### Calculated densities of states near the Fermi level across crystals that contain palladium

We compute the densities of states near the Fermi level of 15 crystals that contain palladium with LDA, using VASP, and collect the results in the table. We take the crystal structures as relaxed with PBEsol and do not relax them again. Unlike the other columns, the mean atomic mass depends only on the formula.

| crystal | structure | mean atomic mass (u) | DOS within 0.2 eV of the Fermi level (states/eV per atom) |
|---|---|---|---|
| Pd5PtSi3 | Amm2 | 90.2 | 0.19 |
| PdSi | Pnma | 67.3 | 0.24 |
| Pd2SiGe | Pmn2_1 | 78.4 | 0.25 |
| PdPtSiGe | Pmn2_1 | 100.6 | 0.25 |
| PdGe | Pnma | 89.5 | 0.26 |
| PdPtGe2 | P2_1/m | 111.7 | 0.26 |
| Ni3PdSi2Ge2 | Pm | 60.5 | 0.28 |
| CoNi2PdSi2Ge2 | Pm | 60.5 | 0.29 |
| Ni2Pd2Si3Ge | Pm | 60.9 | 0.30 |
| Ni2PdPtSi2Ge2 | Pm | 77.5 | 0.35 |
| HfPdSiP | P4/nmm | 86.0 | 0.58 |
| PdIrGe | P4/nmm | 123.8 | 0.68 |
| NiPd2RuGe2 | P-4m2 | 86.3 | 0.75 |
| AlPd7 | I4/mmm | 96.5 | 1.11 |
| PdRuGe | P4/nmm | 93.4 | 1.27 |

The density of states near the Fermi level reaches its maximum for PdRuGe (1.27 states/eV per atom) and its minimum for Pd5PtSi3 (0.19 states/eV per atom). In this table, the density of states near the Fermi level and the mean atomic mass show no clear relation. For the 9 crystals that contain silicon, the mean density of states near the Fermi level is 0.30 states/eV per atom, while the remaining crystals average 0.72 states/eV per atom.